# Density of states near the Fermi level, work function and surface energy computed for a set of films with (100) faces

The values of density of states near the Fermi level, work function and surface energy shown here for 11 films with (100) faces were obtained from calculations with PBEsol, run in GPAW.

```
crystal       crystal structure    film  DOS within 0.2 eV of the Fermi level (states/eV per atom)  work function (eV)  surface energy (J/m²)
Fe2TeSe(100)               Pmmn   7.8 Å                                                        1.1                 4.5                    0.6
LaC2(100)                I4/mmm   7.8 Å                                                        0.3                 2.9                    1.2
CoPdGe2(100)               P2_1  14.3 Å                                                        0.5                 4.7                    1.2
PdPtSi(100)                C2/m   9.8 Å                                                        0.3                 4.8                    1.4
YC2(100)                 I4/mmm   5.4 Å                                                        0.4                 3.2                    1.4
TiPtGe2(100)             Pmn2_1   7.4 Å                                                        0.7                 4.5                    1.6
AlCu(100)                  C2/m  10.8 Å                                                        0.3                 4.1                    1.7
CoNiSi4(100)               Pmmn   7.5 Å                                                        0.4                 5.1                    1.8
OsO2(100)                rutile  11.2 Å                                                        0.5                 5.5                    2.1
TiMoSi2(100)               Imm2   7.7 Å                                                        0.6                 3.9                    2.3
HfMoSi(100)                Pnma   3.5 Å                                                        0.9                 3.6                    2.9
```

Knowing the work function of a crystal in this set says little about its surface energy. Of all the entries, OsO2(100) reaches the largest work function and LaC2(100) the smallest, with 5.5 eV and 2.9 eV respectively.